The table lists the density of states near the Fermi level, maximum atomic spin moment and work function of 10 films that contain cobalt, which we calculate with WC in SIESTA 5.4.2. Before these calculations, we relax the crystal structures with PBEsol.

```
crystal,crystal structure,film,DOS within 0.2 eV of the Fermi level (states/eV per atom),max. spin moment of an atom (μB),work function (eV)
Fe2CoNi(110),P4/mmm,4.1 Å,0.7,3.0,4.7
Mn2Fe2Co(110),C2/m,11.1 Å,1.3,2.7,4.1
CoRh(10-10),NiAs type,4.5 Å,1.3,1.9,4.9
CoAg(11-20),WC type,9.3 Å,1.2,1.8,4.1
CoCu(11-20),WC type,4.9 Å,1.1,1.8,4.3
CoNi4(001),C2/m,15.7 Å,1.4,1.7,4.4
BaCo2As2(101),I4/mmm,3.7 Å,1.0,0.9,4.0
Co2C(100),Pnnm,6.5 Å,1.0,0.9,4.5
Co3Mo(0001),P6_3/mmc,4.0 Å,1.3,0.8,4.8
LaCo2As2(101),I4/mmm,3.7 Å,0.9,0.4,4.5
```

In this table the density of states near the Fermi level and the maximum atomic spin moment show no clear relation. Fe2CoNi(110) gives the largest maximum atomic spin moment, 3.0 μB. At the other end, LaCo2As2(101) gives 0.4 μB.